# Computed mean nearest-neighbour distance, surface energy and work function for films that contain silicon

Calculations with PBEsol in GPAW gave the mean nearest-neighbour distance, surface energy and work function of 16 films that contain silicon, which are listed in the table.

```
crystal         crystal structure    film  mean nearest-neighbour distance (Å)  surface energy (J/m²)  work function (eV)
Si2GeC(11-20)                P3m1   8.7 Å                                 2.00                    0.8                 4.9
Si3C(11-20)                   R3m   8.3 Å                                 2.00                    1.0                 4.7
Si3Ge2C(100)                 Imm2   7.2 Å                                 2.03                    1.2                 4.8
SiGe2C(100)                Pmn2_1   7.7 Å                                 2.06                    1.4                 4.7
NiSi(100)                    Pnma   7.7 Å                                 2.27                    2.4                 4.9
CoIrSi2(100)                 P2_1  13.7 Å                                 2.33                    2.5                 4.9
LaCu2Si2(100)              I4/mmm   6.2 Å                                 2.51                    1.6                 3.9
ZrCuSiAs(100)              P4/nmm   5.5 Å                                 2.52                    1.9                 4.6
ZrTiSi3Ge(100)                 C2   8.7 Å                                 2.53                    1.7                 4.1
TiSi2(001)                   Fddd   6.4 Å                                 2.54                    2.1                 3.8
Ti2Si3Ge(100)                  C2   8.4 Å                                 2.54                    1.9                 4.3
SrSi2(001)                 P4_132   9.7 Å                                 2.63                    1.0                 3.6
YAlSi(110)                   Cmcm  11.1 Å                                 2.70                    1.6                 4.1
SiSn3(110)                  I-42d  11.2 Å                                 2.73                    0.5                 4.2
LiYSi(10-10)                P-62m  12.0 Å                                 2.73                    1.5                 2.9
SrCaSi(010)                  Pnma   4.9 Å                                 2.93                    0.6                 2.1
```

For YAlSi(110) the mean nearest-neighbour distance was 2.70 Å and the work function 4.1 eV. For LiYSi(10-10) the mean nearest-neighbour distance was close, at 2.73 Å, but the work function was 2.9 eV. In general, the work function was smaller where the mean nearest-neighbour distance was larger.

Against this, SiSn3(110) had a larger mean nearest-neighbour distance than TiSi2(001) (2.73 Å and 2.54 Å), while its work function was larger (4.2 eV and 3.8 eV). For the 4 entries that contain carbon, the mean work function came to 4.8 eV. For the others it came to 4.0 eV.